Band gap, mean nearest-neighbour distance and formation energy for crystals of space group P2/m that contain fluorine

VASP 6.6.1 calculations with PBEsol gave the band gap, mean nearest-neighbour distance and formation energy of the 7 crystals of space group P2/m that contain fluorine tabulated below. Unlike the other columns, the mean atomic mass comes from the formula alone. Band gaps from PBEsol usually fall short of measured values.

\begin{tabular}{lrrrr}
\hline
crystal & band gap (eV) & mean atomic mass (u) & mean nearest-neighbour distance (Å) & formation energy (eV/atom) \\
\hline
VCuI2F & 0.0 & 77.5 & 2.41 & -0.78 \\
LiAgF & 0.0 & 44.6 & 2.10 & -1.52 \\
MnNi3F8 & 0.6 & 31.9 & 2.00 & -1.82 \\
NaLi2F3 & 7.5 & 15.6 & 2.09 & -2.83 \\
Mg3CdF8 & 4.7 & 28.1 & 2.01 & -3.18 \\
RbY2AgF8 & 2.9 & 43.6 & 2.27 & -3.37 \\
LuYF6 & 6.8 & 47.2 & 2.22 & -4.15 \\
\hline
\end{tabular}

The largest mean nearest-neighbour distance belongs to VCuI2F (2.41 Å), the smallest mean nearest-neighbour distance to MnNi3F8 (2.00 Å). A higher mean atomic mass tends to go with a larger mean nearest-neighbour distance. MnNi3F8 is an exception: its mean atomic mass is higher than that of NaLi2F3 (31.9 u against 15.6 u), yet its mean nearest-neighbour distance is smaller (2.00 Å against 2.09 Å).